## Bulk modulus, formation energy and Young's modulus of crystals of space group R3m

The table lists bulk modulus, formation energy and Young's modulus for 8 crystals of space group R3m. All values were calculated with MACE-MPA-0 in MACE.

| crystal | bulk modulus (GPa) | formation energy (eV/atom) | Young's modulus (GPa) |
|---|---|---|---|
| RbScPBr | 37.44 | −1.282 | 43 |
| MgMnSe2 | 45.06 | −0.850 | 40 |
| Cd4HgS5 | 50.70 | −0.544 | 40 |
| Al4GaBiAs4 | 68.93 | −0.340 | 73 |
| YSc2Al2P5 | 94.16 | −0.967 | 126 |
| CaPt3PbO8 | 106.85 | −1.195 | 80 |
| AlInHgO4 | 139.22 | −1.773 | 93 |
| AlB4PN4 | 242.28 | −0.685 | 324 |

The bulk modulus is highest for AlB4PN4 and lowest for RbScPBr, at 242.28 GPa and 37.44 GPa respectively. Crystals with a higher bulk modulus mostly have a higher Young's modulus as well. The trend does not hold for Cd4HgS5 and RbScPBr. Although the bulk modulus of Cd4HgS5 is higher (50.70 GPa versus 37.44 GPa), its Young's modulus is lower (40 GPa versus 43 GPa). A mean bulk modulus of 136.15 GPa holds for the 4 crystals that contain aluminium, against 60.01 GPa for the rest.